**Summary of density of states near the Fermi level and volume per atom for crystals of space group I4/mmm**

For 16 crystals of space group I4/mmm, the density of states near the Fermi level and volume per atom were calculated with LDA in SIESTA 5.4.2. The results are given in the following table. The values of mean atomic mass were taken from the formulas and are not outputs of the calculations.

| crystal | DOS within 0.2 eV of the Fermi level (states/eV per atom) | mean atomic mass (u) | volume per atom (Å³) |
|---|---|---|---|
| TaCo2W2 | 1.1 | 133.30 | 13.58 |
| TaNb2W2 | 0.7 | 146.89 | 16.37 |
| Ta3Pd2 | 0.7 | 151.14 | 15.94 |
| Pt3W | 0.7 | 192.27 | 14.72 |
| V4Zn5 | 0.7 | 58.96 | 12.77 |
| Hf2Mo3N5 | 0.5 | 71.49 | 10.39 |
| MoN | 0.4 | 54.98 | 11.19 |
| ScPd5I2 | 0.4 | 103.86 | 19.61 |
| InAuSn | 0.4 | 143.50 | 22.15 |
| Nb4N3 | 0.4 | 59.09 | 11.56 |
| HfAl3 | 0.3 | 64.86 | 16.42 |
| Ti3C2N | 0.3 | 30.27 | 9.54 |
| Al2Pt | 0.2 | 83.01 | 14.67 |
| Hf3C2N | 0.2 | 95.58 | 11.71 |
| NbGa3 | 0.2 | 75.52 | 15.14 |
| W2MoSi6 | 0.1 | 70.24 | 13.19 |

The data indicate that volume per atom and mean atomic mass tend to increase together. A larger volume per atom is mostly accompanied by a higher mean atomic mass. The tendency is not followed by HfAl3 and TaCo2W2. Here HfAl3 has the larger volume per atom, 16.42 Å³ compared with 13.58 Å³, while its mean atomic mass of 64.86 u is lower than the value of 133.30 u for TaCo2W2. The comparison of ScPd5I2 with Pt3W also runs counter to the tendency, since ScPd5I2 has a larger volume per atom than Pt3W, 19.61 Å³ against 14.72 Å³, but its mean atomic mass of 103.86 u is lower than the 192.27 u found for Pt3W. Volumes calculated with LDA tend to be slightly smaller than measured ones, so the densities are slightly too high.